Table of lattice parameter a and lattice parameter b for crystals of space group I2_12_12_1

This data set lists the lattice parameter a and lattice parameter b of 19 crystals of space group I2_12_12_1, all calculated with r2SCAN in GPAW 26.7.0.

| crystal | a (Å) | b (Å) |
|---|---|---|
| BePbTeC | 4.55 | 5.1908 |
| CdAsP | 4.59 | 7.6240 |
| BeGeTeC | 4.95 | 5.0134 |
| BeSnTeC | 5.16 | 5.2162 |
| ZnSiAsP | 5.46 | 5.5016 |
| SiGe | 5.56 | 5.5588 |
| AlGaAsP | 5.58 | 5.5825 |
| LaTiNO2 | 5.62 | 5.6355 |
| InCuSeS | 5.66 | 5.6652 |
| GeSeS | 5.71 | 5.9172 |
| AlAgSeS | 5.77 | 5.9666 |
| GaAgSeS | 5.78 | 5.9937 |
| ZnSiSbAs | 5.80 | 5.8508 |
| ScAgTeS | 6.03 | 6.2793 |
| CdSiSbAs | 6.06 | 6.1874 |
| MgSiSbAs | 6.08 | 6.2149 |
| InAgTeS | 6.08 | 6.3278 |
| HgSiSbAs | 6.09 | 6.1907 |
| ZnSiBiSb | 6.11 | 6.1881 |

In general, the lattice parameter b follows the lattice parameter a: where the lattice parameter a is larger, the lattice parameter b is usually larger too. An example that runs the other way is ZnSiSbAs, whose lattice parameter a of 5.80 Å is larger than the 4.59 Å of CdAsP, while its lattice parameter b, 5.8508 Å, is smaller than the 7.6240 Å found for CdAsP. The mean lattice parameter b is 5.1401 Å among the 3 crystals that contain beryllium and 6.0428 Å among the rest.